Listed are 12 crystals that contain nickel together with their mean nearest-neighbour distance, density, formation energy and maximum zone-centre phonon frequency without LO shift. The values were calculated in UPET with PET-OMat-S.

```
crystal	structure	mean nearest-neighbour distance (Å)	density (g/cm³)	formation energy (eV/atom)	max. phonon at Γ, no LO shift (cm⁻¹)
MnInNiPt	F-43m	2.71	11.439	-0.25	181.94
NiPt3Si4	Pm	2.39	10.795	-0.61	425.82
NiCuRu	I4mm	2.53	10.110	0.17	253.54
CoNi2PtSi2	P3m1	2.38	10.032	-0.48	386.77
NiMo	WC type	2.64	9.572	0.15	246.26
MnFe2Ni	Pmmm	2.49	8.294	0.02	268.12
MnNiRhSi	F-43m	2.53	8.099	-0.43	252.83
NiRuSiGe	P2_1/m	2.38	7.880	-0.38	403.98
V4Ni4N	Imm2	2.04	7.331	-0.14	617.20
TiZnNiCu	P4mm	2.54	7.324	-0.23	257.82
Co3NiSi2Ge2	Pm	2.31	7.186	-0.37	392.54
Al3CoNi2	P2_1/m	2.47	5.979	-0.63	358.36
```

The maximum zone-centre phonon frequency without LO shift ranges from 181.94 cm⁻¹ for MnInNiPt to 617.20 cm⁻¹ for V4Ni4N. For most pairs of crystals in the table, the one with the higher maximum zone-centre phonon frequency without LO shift has the smaller mean nearest-neighbour distance. NiPt3Si4 and Co3NiSi2Ge2 illustrate that the relation is not strict: NiPt3Si4 has the higher maximum zone-centre phonon frequency without LO shift of the two (425.82 cm⁻¹ against 392.54 cm⁻¹), yet the larger mean nearest-neighbour distance (2.39 Å against 2.31 Å).